For 11 crystals of space group P6_3/mmc, we calculated the density, density of states near the Fermi level and volume per atom with LDA, using CP2K 2026.2. The results are collected in the table below. The mean atomic mass is not a result of the calculations. It follows directly from the formula.

```
crystal  mean atomic mass (u)  density (g/cm³)  DOS within 0.2 eV of the Fermi level (states/eV per atom)  volume per atom (Å³)
MgSe2                   60.75              4.1                                                      0.124                24.390
Zr2TlC                  99.71              9.4                                                      0.291                17.646
Cu                      63.55              9.5                                                      0.297                11.106
ZrAs                    83.07              7.1                                                      0.299                19.458
Mg3Cd                   46.33              3.7                                                      0.311                20.904
InNi2                   77.40              9.8                                                      0.657                13.085
NiSb                    90.23              7.5                                                      0.704                20.073
MnCoSn                  77.53              9.4                                                      0.809                13.713
Ti3Sn                   65.58              6.5                                                      1.012                16.852
BiI                    167.94              6.2                                                      1.014                44.805
V3Sn                    67.88              7.7                                                      1.326                14.652
```

In most cases, the crystal with the larger volume per atom has the lower density. Against the tendency, the density of NiSb is higher than that of Ti3Sn (7.5 g/cm³ against 6.5 g/cm³), even though NiSb has the larger volume per atom (20.073 Å³ against 16.852 Å³). Comparing NiSb with Ti3Sn, the larger volume per atom belongs to NiSb, but so does the heavier mean atomic mass (90.23 u against 65.58 u). Density is mean atomic mass over volume per atom, and here the mass wins, so NiSb is the denser of the two. At the top of the range in volume per atom sits BiI with 44.805 Å³, and at the bottom Cu with 11.106 Å³.